The table lists the surface energy and mean nearest-neighbour distance of 10 films that contain fluorine, calculated with SevenNet-0+D3(BJ) in SevenNet.

<table>
<tr><th>crystal</th><th>crystal structure</th><th>film</th><th>surface energy (J/m²)</th><th>mean nearest-neighbour distance (Å)</th></tr>
<tr><td>RbF(001)</td><td>rock salt</td><td>11.5 Å</td><td>0.28</td><td>2.8047</td></tr>
<tr><td>LaOF(110)</td><td>half-Heusler</td><td>10.2 Å</td><td>0.91</td><td>2.3896</td></tr>
<tr><td>ZrNF(110)</td><td>half-Heusler</td><td>3.6 Å</td><td>0.73</td><td>2.0486</td></tr>
<tr><td>CaF2(311)</td><td>fluorite</td><td>16.3 Å</td><td>1.15</td><td>2.2777</td></tr>
<tr><td>CaHfO2F2(11-20)</td><td>R3m</td><td>7.4 Å</td><td>0.94</td><td>2.0854</td></tr>
<tr><td>CsF(110)</td><td>rock salt</td><td>8.4 Å</td><td>0.37</td><td>2.8514</td></tr>
<tr><td>LiInF4(010)</td><td>Pbcn</td><td>11.7 Å</td><td>0.65</td><td>1.9735</td></tr>
<tr><td>BaNiF6(11-20)</td><td>R-3m</td><td>3.7 Å</td><td>0.36</td><td>1.9313</td></tr>
<tr><td>BaIF(100)</td><td>P4/nmm</td><td>11.5 Å</td><td>0.41</td><td>2.9172</td></tr>
<tr><td>LaTeF(100)</td><td>P4/nmm</td><td>8.5 Å</td><td>0.81</td><td>2.6261</td></tr>
</table>

The largest mean nearest-neighbour distance in the table belongs to BaIF(100), at 2.9172 Å, and the smallest to BaNiF6(11-20), at 1.9313 Å. Sorting by the mean nearest-neighbour distance gives no clear order in the surface energy.